## Crystals with the fluorite structure: calculated Fermi velocity and density of states near the Fermi level

The table below lists the Fermi velocity and density of states near the Fermi level of 6 crystals with the fluorite structure, calculated with revPBE in FLEUR MaX-R8.1. Relaxation of the crystal structures had been carried out with PBEsol beforehand.

```
crystal  mean Fermi velocity (×10⁵ m/s)  DOS within 0.2 eV of the Fermi level (states/eV per atom)
ScBr2                             1.270                                                       1.91
ScI2                              1.486                                                       1.83
ScCl2                             1.236                                                       1.82
TiH2                              1.932                                                       0.57
NbH2                              5.337                                                       0.33
NiSi2                             6.577                                                       0.29
```

At the top of the density of states near the Fermi level range sits ScBr2 with 1.91 states/eV per atom. At the bottom is NiSi2 with 0.29 states/eV per atom. By and large, density of states near the Fermi level decreases as Fermi velocity increases across these crystals.

Compare ScBr2 with ScCl2. The Fermi velocity of ScBr2 is higher (1.270 ×10⁵ m/s against 1.236 ×10⁵ m/s), yet its density of states near the Fermi level (1.91 states/eV per atom) is higher than that of ScCl2 (1.82 states/eV per atom). Along the series ScCl2 1.82 states/eV per atom, ScBr2 1.91 states/eV per atom, ScI2 1.83 states/eV per atom, one element moves down its group, but the density of states near the Fermi level neither rises nor falls all the way. Mean density of states near the Fermi level: 1.85 states/eV per atom for the 3 crystals that contain scandium, 0.40 states/eV per atom for all others.